Table of degree of spin polarisation near the Fermi level, net spin moment per atom and density of states near the Fermi level: crystals that contain vanadium

The table below lists the degree of spin polarisation near the Fermi level, net spin moment per atom and density of states near the Fermi level of 6 crystals that contain vanadium, calculated at the r2SCAN+D3(BJ) level with the unnamed plane-wave code. Structural relaxation was carried out separately, with PBE+D3(BJ), prior to these calculations.

```json
[
  {"crystal": "VWS4", "structure": "P-6m2", "degree of spin polarisation (%)": 58.5, "net moment per atom (μB)": 0.156, "DOS within 0.2 eV of the Fermi level (states/eV per atom)": 0.14},
  {"crystal": "VMoTe2S2", "structure": "P3m1", "degree of spin polarisation (%)": 36.5, "net moment per atom (μB)": 0.151, "DOS within 0.2 eV of the Fermi level (states/eV per atom)": 0.16},
  {"crystal": "VSn2S6", "structure": "P-3m1", "degree of spin polarisation (%)": 91.6, "net moment per atom (μB)": 0.111, "DOS within 0.2 eV of the Fermi level (states/eV per atom)": 0.29},
  {"crystal": "HfVS4", "structure": "C2/m", "degree of spin polarisation (%)": 88.8, "net moment per atom (μB)": 0.168, "DOS within 0.2 eV of the Fermi level (states/eV per atom)": 0.32},
  {"crystal": "VReTe2S2", "structure": "P-6m2", "degree of spin polarisation (%)": 14.7, "net moment per atom (μB)": 0.228, "DOS within 0.2 eV of the Fermi level (states/eV per atom)": 0.38},
  {"crystal": "VPtS4", "structure": "P2/m", "degree of spin polarisation (%)": 64.0, "net moment per atom (μB)": 0.192, "DOS within 0.2 eV of the Fermi level (states/eV per atom)": 0.43}
]
```

There is a general tendency for the net spin moment per atom to be larger where the density of states near the Fermi level is higher. VSn2S6 and VWS4 are an exception: the density of states near the Fermi level of VSn2S6 is higher (0.29 states/eV per atom against 0.14 states/eV per atom), but its net spin moment per atom of 0.111 μB is smaller than that of VWS4 (0.156 μB).